This section reports calculated values of the density of states near the Fermi level and work function for 6 sheets that contain selenium. All calculations were carried out in VASP 6.6.1 at the LDA level. Structural relaxation had been performed separately, with r2SCAN, before the values reported here were computed.

| crystal | DOS within 0.2 eV of the Fermi level (states/eV per atom) | work function (eV) |
|---|---|---|
| Hf4Te5Se3 | 0.219 | 5.01 |
| Zr4Te5Se3 | 0.246 | 5.13 |
| Ti2Se3S | 0.281 | 5.65 |
| Ti4Te5Se3 | 0.441 | 5.23 |
| TaTeSe | 0.909 | 5.35 |
| NbTeSe | 0.983 | 5.46 |

The crystals Ti2Se3S and Hf4Te5Se3 mark the two ends of the range in work function, with 5.65 eV and 5.01 eV, respectively. In general, the work function is larger where the density of states near the Fermi level is higher. Against this tendency, TaTeSe has a higher density of states near the Fermi level than Ti2Se3S (0.909 states/eV per atom and 0.281 states/eV per atom) but a smaller work function (5.35 eV and 5.65 eV).